Here we compare 12 niobium-doped crystals by their change in volume per atom and distance to the site's neighbours. All values come from calculations with PBEsol in the unnamed code.

```
crystal	crystal structure	defect	change in volume (%)	mean distance to neighbours (Å)
Ge	diamond	Nb-doped, cell of 32 atoms	1.0	2.5230
HfTiPb2O6	Pmm2	Nb-doped, cell of 40 atoms	0.8	1.9743
GeO2	Pbcn	Nb-doped, cell of 24 atoms	4.7	1.9986
Ti2AlC	P6_3/mmc	Nb-doped, cell of 32 atoms	0.4	2.1313
Ta2Ni3	P4/nmm	Nb-doped, cell of 40 atoms	0.0	2.5779
NiO	R-3m	Nb-doped, cell of 52 atoms	1.8	2.0545
TiC	rock salt	Nb-doped, cell of 54 atoms	0.5	2.1724
Ni3TeO6	R3	Nb-doped, cell of 40 atoms	-1.0	2.0057
ZrHfTiGeO8	I-4	Nb-doped, cell of 48 atoms	-0.5	2.1574
InN	wurtzite	Nb-doped, cell of 36 atoms	0.5	1.9656
Ti	P6/mmm	Nb-doped, cell of 48 atoms	0.2	2.8503
ZnTe	zinc blende	Nb-doped, cell of 32 atoms	1.4	2.7285
```

Across the table, the distance to the site's neighbours and the change in volume per atom vary without any evident connection.